## Sheets that contain chlorine and their calculated band gap and electron affinity

The table lists the band gap and electron affinity of 6 sheets that contain chlorine. All values were calculated with r2SCAN+D3(BJ) in VASP. All structures had already been relaxed with PBE+D3(BJ). This is a different method from the one used for the values.

```
crystal,form,band gap (eV),electron affinity (eV)
CdHgCl4,2 layers,3.01,4.989
LiBiCl4,2 layers,3.27,4.479
CdCl2,3 layers,4.27,4.089
ZnCdCl4,2 layers,4.57,3.642
Mg2ZnCl6,2 layers,5.61,2.749
MgCl2,4 layers,6.57,1.861
```

The band gap ranges from 3.01 eV for CdHgCl4 to 6.57 eV for MgCl2. The crystal first in band gap is last in electron affinity, and this holds all the way down the list. 3 crystals in the table contain cadmium. Their mean band gap is 3.95 eV. The mean for the other crystals is 5.15 eV.